Calculated density of states near the Fermi level and defect formation energy for point defects in crystals that contain silicon

This table lists density of states near the Fermi level and defect formation energy for 15 point defects in crystals that contain silicon, all calculated with PBEsol in GPAW.

```
crystal      crystal structure                                             defect  DOS within 0.4 eV of the Fermi level (states/eV per atom)  defect formation energy (eV)
Si7Sn                     P3m1         Si vacancy (site 7 of 7), cell of 31 atoms                                                       0.19                          3.06
Si3Ge2C                   P3m1                   F interstitial, cell of 25 atoms                                                       0.19                         -2.96
SiC                       Imm2   Si-on-C antisite (site 1 of 3), cell of 30 atoms                                                       0.20                          2.61
Co2NiSi6                 P-3m1                Si-on-Co antisite, cell of 36 atoms                                                       0.22                          3.13
Si7Ge                       R3                  Ge interstitial, cell of 33 atoms                                                       0.24                          1.62
SnGeSiC                   P3m1         Sn vacancy (site 1 of 3), cell of 35 atoms                                                       0.25                          3.84
CoNi3Si8                  Cmmm         Ni vacancy (site 1 of 2), cell of 23 atoms                                                       0.26                          2.63
CoNiSi4                 P4/mmm                Si-on-Co antisite, cell of 24 atoms                                                       0.27                          3.84
RuSi                 CsCl type                   B interstitial, cell of 33 atoms                                                       0.27                          3.06
TiTaSi4                   F222                Ti-on-Ta antisite, cell of 36 atoms                                                       0.27                         -0.36
YPt2Si2                 P4/nmm  Si-on-Pt antisite (4-fold site), cell of 30 atoms                                                       0.36                          1.25
WSiC2                      R3m                 C-on-Si antisite, cell of 28 atoms                                                       0.37                          2.80
Hf3Ti4TaSi8                 Pm  Hf-on-Ti antisite (site 3 of 4), cell of 32 atoms                                                       0.38                         -0.07
TiSi2                     Fddd                Ti-on-Si antisite, cell of 36 atoms                                                       0.43                          3.13
ZrTiSi2                 Pmc2_1                       Zr vacancy, cell of 31 atoms                                                       0.46                          3.79
```

As far as this table goes, density of states near the Fermi level and defect formation energy look unrelated. Of the crystals listed, 4 contain titanium. Their density of states near the Fermi level averages 0.39 states/eV per atom, against 0.26 states/eV per atom for the remaining ones.